For 8 crystals of space group Pm that contain germanium, we calculated the lattice parameter b, formation energy and mean nearest-neighbour distance with PBEsol, using CP2K 2026.2, and collect the results in the following table. Unlike the other columns, the mean atomic mass does not come from the calculations but simply from the formula.

```
crystal,b (Å),mean atomic mass (u),formation energy (eV/atom),mean nearest-neighbour distance (Å)
HfGe2N4,3.21,54.3,-0.616,1.8839
Ge2SnN4,3.23,45.7,0.070,1.8877
ZrSiGeSnO8,3.07,36.6,-2.227,1.9159
SiGeSn2O8,3.07,38.8,-1.758,1.9163
CoNi2PdSi2Ge2,3.35,60.5,-0.430,2.3191
Pt8Si7Ge,3.64,114.4,-0.683,2.4322
Pd2Pt6Si7Ge,3.61,103.3,-0.670,2.4357
Ti8Si5Ge3,3.51,46.3,-0.616,2.5754
```

In most cases, a larger lattice parameter b goes together with a higher mean atomic mass. The trend does not hold for Ge2SnN4 and HfGe2N4. Although Ge2SnN4 has the larger lattice parameter b of the two (3.23 Å against 3.21 Å), its mean atomic mass is lower than that of HfGe2N4 (45.7 u against 54.3 u). Averaged over the 3 crystals that contain tin, the lattice parameter b is 3.12 Å. For the others, the mean is 3.46 Å.